Lattice parameter c and volume per atom of crystals of space group P2/m that contain oxygen

For 9 crystals of space group P2/m that contain oxygen, the lattice parameter c and volume per atom were calculated with PET-MAD-S 1.6+D3(BJ) using UPET 0.3.1. The results are given in the table.

| crystal | c (Å) | volume per atom (Å³) |
|---|---|---|
| Zr3SiO8 | 9.436 | 11.50 |
| Hf3SiO8 | 9.363 | 11.26 |
| SiSn3O8 | 9.258 | 10.90 |
| Ti3SiO8 | 9.022 | 9.65 |
| ZrSi3O8 | 8.806 | 8.91 |
| HfSi3O8 | 8.773 | 8.84 |
| SiGe3O8 | 8.699 | 8.86 |
| Si3GeO8 | 8.477 | 8.10 |
| GaAgH4O4 | 6.357 | 9.02 |

The lattice parameter c ranges from 6.357 Å for GaAgH4O4 to 9.436 Å for Zr3SiO8. The lattice parameter c tends to increase with the volume per atom: crystals whose volume per atom is larger mostly have a larger lattice parameter c.

Compared with HfSi3O8, GaAgH4O4 has a larger volume per atom (9.02 Å³ against 8.84 Å³) and nevertheless a smaller lattice parameter c (6.357 Å against 8.773 Å). For Ti3SiO8 9.022 Å, Zr3SiO8 9.436 Å, Hf3SiO8 9.363 Å, the lattice parameter c does not vary monotonically with the position of the exchanged element in its group.